Summary of band gap and electron affinity for films with (110) faces

For 14 films with (110) faces we calculated the band gap and electron affinity with WC, running SIESTA 5.4.2, and the results are summarised below. The crystal structures had been relaxed beforehand with PBE.

```
crystal          crystal structure                     film  band gap (eV)  electron affinity (eV)
Y2Si2O7(110)                     –   11 Å, O at the surface            4.3                     1.9
Y2Si2SO6(110)                    –   11 Å, S at the surface            4.2                     2.3
Y2Si2SeO6(110)                   –  11 Å, Se at the surface            3.9                     2.5
SiGeSn2(110)                  Imm2          4.1 Å, H-capped            2.4                     3.2
SnC(110)               zinc blende          5.4 Å, H-capped            2.3                     2.3
SiGe(110)              zinc blende          4.0 Å, H-capped            2.2                     2.8
Ba2ZnMoO6(110)               Fm-3m                    5.8 Å            2.1                     3.0
SiSe2(110)                   I-42d                   10.6 Å            2.0                     4.1
HfSnS4(110)                 I4_1/a                    4.4 Å            1.2                     4.6
AlP(110)               zinc blende                   13.6 Å            1.0                     4.6
PbSe(110)                rock salt                   13.2 Å            0.9                     3.7
CaMgGe(110)           half-Heusler                    9.6 Å            0.8                     2.4
HfReTe2S2(110)                Imm2                   10.5 Å            0.2                     4.4
HfTiNi2Sn2(110)             Pmn2_1                    3.8 Å            0.2                     4.0
```

In most cases a crystal with a larger electron affinity has a smaller band gap. Compare SiGeSn2(110) and CaMgGe(110): 3.2 eV against 2.4 eV for the electron affinity, but 2.4 eV against 0.8 eV for the band gap, so the band gap of SiGeSn2(110) is larger despite its larger electron affinity.

HfSnS4(110) and HfTiNi2Sn2(110) go against the tendency too. Although the electron affinity of HfSnS4(110) (4.6 eV) is larger than that of HfTiNi2Sn2(110) (4.0 eV), the band gap of HfSnS4(110) (1.2 eV) is larger than that of HfTiNi2Sn2(110) (0.2 eV). Averaged over the 3 crystals that contain hafnium, the electron affinity is 4.3 eV. For the others it is 3.0 eV.